For 6 films with (111) faces, electron affinity and band gap were calculated with PBE using GPAW. The results are listed below.

| crystal | crystal structure | film | electron affinity (eV) | band gap (eV) |
|---|---|---|---|---|
| BaF2(111) | fluorite | 7.2 Å | 1.2 | 6.01 |
| BaCl2(111) | fluorite | 4.3 Å | 2.0 | 5.01 |
| C(111) | diamond | 14.4 Å, H-capped | 0.8 | 2.66 |
| Rb2TiCl6(111) | Fm-3m | 11.8 Å | 4.5 | 2.24 |
| Si(111) | diamond | 19.0 Å, H-capped | 3.9 | 0.86 |
| Cs2SnI6(111) | Fm-3m | 13.9 Å | 5.2 | 0.49 |

In most pairs of crystals, the one with the larger electron affinity has the smaller band gap. BaF2(111) and C(111) do not fit this pattern. Electron affinity is larger for BaF2(111) (1.2 eV against 0.8 eV), while its band gap is larger (6.01 eV against 2.66 eV).